Change in volume per atom and distance to the site's neighbours across chlorine-doped crystals

For 10 chlorine-doped crystals I calculated the change in volume per atom and distance to the site's neighbours with PET-OMat-S+D3(BJ), using UPET 0.3.1, and collected the results below.

```
crystal,crystal structure,defect,change in volume (%),mean distance to neighbours (Å)
CsK3Br4,Im-3m,"Cl-doped, cell of 32 atoms",-0.77,3.47
SnSeS,P3m1,"Cl-doped, cell of 24 atoms",0.59,2.79
Cd2HgS3,I-4m2,"Cl-doped, cell of 30 atoms",1.21,2.77
Hf4SeS7,P3m1,"Cl-doped, cell of 36 atoms",-0.19,2.67
Mg6TeSeS4,P3m1,"Cl-doped, cell of 48 atoms",0.28,2.66
Zn2SeS,R3m,"Cl-doped, cell of 32 atoms",1.40,2.60
Ga2TeSe,P-6m2,"Cl-doped, cell of 32 atoms",-0.86,2.58
WMoTeS3,P3m1,"Cl-doped, cell of 24 atoms",0.94,2.51
W2Mo2SeS7,Cm,"Cl-doped, cell of 24 atoms",0.12,2.47
W3MoSe5S3,P3m1,"Cl-doped, cell of 36 atoms",-0.46,2.46
```

Within this table, knowing the distance to the site's neighbours doesn't help much in guessing the change in volume per atom. The distance to the site's neighbours hardly differs between Cl-doped Zn2SeS (2.60 Å) and Cl-doped Ga2TeSe (2.58 Å), yet the change in volume per atom does: 1.40 % against -0.86 %.